The table below lists the net spin moment per atom and volume per atom of 9 crystals of space group P6/mmm that contain zinc, all calculated with PBE in VASP.

| crystal | net moment per atom (μB) | volume per atom (Å³) |
|---|---|---|
| CaMn2Zn3 | 0.000 | 17.89 |
| CaZn3Ni2 | 0.000 | 15.92 |
| LuZn6Ni6 | 0.000 | 13.51 |
| BaZn9Cr2 | 0.000 | 18.07 |
| KZn6In3Co2 | 0.100 | 21.49 |
| PrZn5 | 0.401 | 18.06 |
| ErZn5 | 0.417 | 17.46 |
| YZn2Fe2Ni | 0.777 | 15.45 |
| Mn6ZnSn6 | 1.136 | 17.90 |

In this table the volume per atom and the net spin moment per atom show no clear relation to each other. The volume per atom of PrZn5, 18.06 Å³, is close to the 17.90 Å³ of Mn6ZnSn6, but the two crystals are clearly apart in net spin moment per atom, with 0.401 μB and 1.136 μB.